We calculated the change in volume per atom, distance to the site's neighbours and substitution energy of 14 point defects in crystals that contain hafnium with PBE+D3(BJ), using GPAW 26.7.0. The table collects the results.

```
crystal     crystal structure                                                                 defect  change in volume (%)  mean distance to neighbours (Å)  substitution energy (eV)
ZrHfSe2S2                  Pm                                             Br-doped, cell of 24 atoms                 0.142                            2.805                    -0.424
HfSnSe2S2                  Pm                                             La-doped, cell of 24 atoms                -0.841                            3.005                    -0.035
Hf2TeSe2S                P3m1   Cl-doped, +1.2% biaxial strain in the (0001) plane, cell of 24 atoms                 0.233                            2.698                     0.171
HfSnS4                   P2/m    Sc-doped, +1.5% biaxial strain in the (100) plane, cell of 24 atoms                -2.304                            2.586                     0.437
HfS2                CdI2 type                                             Ti-doped, cell of 27 atoms                -1.786                            2.453                     1.013
HfTiTe2Se2               P3m1                                             Sb-doped, cell of 24 atoms                -0.861                            2.840                     1.089
ZrHfTe3Se                P3m1                                             Sb-doped, cell of 36 atoms                -0.544                            2.870                     1.313
Hf4TeSe6S                  Pm                                              P-doped, cell of 24 atoms                -1.732                            2.543                     1.703
ZrHf2Se6                P-3m1                                              P-doped, cell of 36 atoms                -1.545                            2.549                     1.773
HfSe2               CdI2 type  As-doped, −0.75% biaxial strain in the (0001) plane, cell of 27 atoms                -1.164                            2.650                     1.940
Zr2HfSeS5                P3m1                                             Bi-doped, cell of 36 atoms                 0.498                            3.111                     2.238
ZrHf3Se3S5                 Pm                                              P-doped, cell of 24 atoms                -1.261                            2.542                     2.473
ZrHf3SeS7                  Cm                                              V-doped, cell of 24 atoms                -2.968                            2.430                     2.939
ZrHf2Se3S3               P3m1                                             Sb-doped, cell of 36 atoms                 0.186                            2.941                     3.163
```

The substitution energy ranges from -0.424 eV for Br-doped ZrHfSe2S2 up to 3.163 eV for Sb-doped ZrHf2Se3S3. Knowing the substitution energy of a crystal in this table tells us little about its distance to the site's neighbours. Averaged over the 7 crystals that contain zirconium, the substitution energy is 1.925 eV. Over the remaining ones it is 0.903 eV.